**Calculated outward shift of the neighbours, defect formation energy and maximum shift of a host atom of point defects in crystals that contain magnesium**

We calculate the outward shift of the neighbours, defect formation energy and maximum shift of a host atom of 10 point defects in crystals that contain magnesium with PET-OMat-S in UPET, and the table below gives the results.

| crystal | crystal structure | defect | mean outward shift of neighbours (Å) | defect formation energy (eV) | max. shift of a host atom (Å) |
|---|---|---|---|---|---|
| MgHgS2 | R3m | Mg-on-Hg antisite, cell of 28 atoms | -0.1 | -2.6 | 0.112 |
| YMg2 | P6_3/mmc | Mg-on-Y antisite, cell of 36 atoms | 0.0 | 0.3 | 0.103 |
| Mg | fcc | Mg vacancy, cell of 26 atoms | 0.0 | 0.8 | 0.017 |
| LiMgH3 | R3c | Mg-on-Li antisite, cell of 70 atoms | 0.0 | 0.8 | 0.134 |
| Mg5Hg3 | P6_3/mcm | Hg-on-Mg antisite (8-fold site), cell of 32 atoms | 0.1 | 1.1 | 0.111 |
| Mg7Te6Se | R-3m | Mg vacancy (site 4 of 4), cell of 41 atoms | 0.0 | 2.4 | 0.089 |
| Mg2Pb2Se3S | Cm | S vacancy (next to 2 Mg and 4 Pb), cell of 31 atoms | -0.1 | 2.5 | 0.350 |
| MgSb2O6 | P4_2/mnm | Sb-on-Mg antisite, cell of 36 atoms | 0.1 | 5.6 | 0.136 |
| MgZn3O4 | P-43m | Mg vacancy, cell of 31 atoms | 0.2 | 7.8 | 0.211 |
| MgO | P6_3/mmc | Mg vacancy, cell of 31 atoms | 0.1 | 8.1 | 0.152 |

The Mg vacancy in MgO has the highest defect formation energy in the table, 8.1 eV, and the Mg-on-Hg antisite in MgHgS2 has the lowest defect formation energy, -2.6 eV. Sorting the rows by defect formation energy shows that the outward shift of the neighbours mostly grows along with it, so a higher defect formation energy tends to mean a larger outward shift of the neighbours. The S vacancy in Mg2Pb2Se3S and the Mg-on-Y antisite in YMg2 go against this tendency. The defect formation energy of the S vacancy in Mg2Pb2Se3S is higher (2.5 eV against 0.3 eV), yet its outward shift of the neighbours is smaller (-0.1 Å against 0.0 Å). For the remaining crystals the mean defect formation energy is 0.8 eV, while for the 3 that contain oxygen it is 7.2 eV.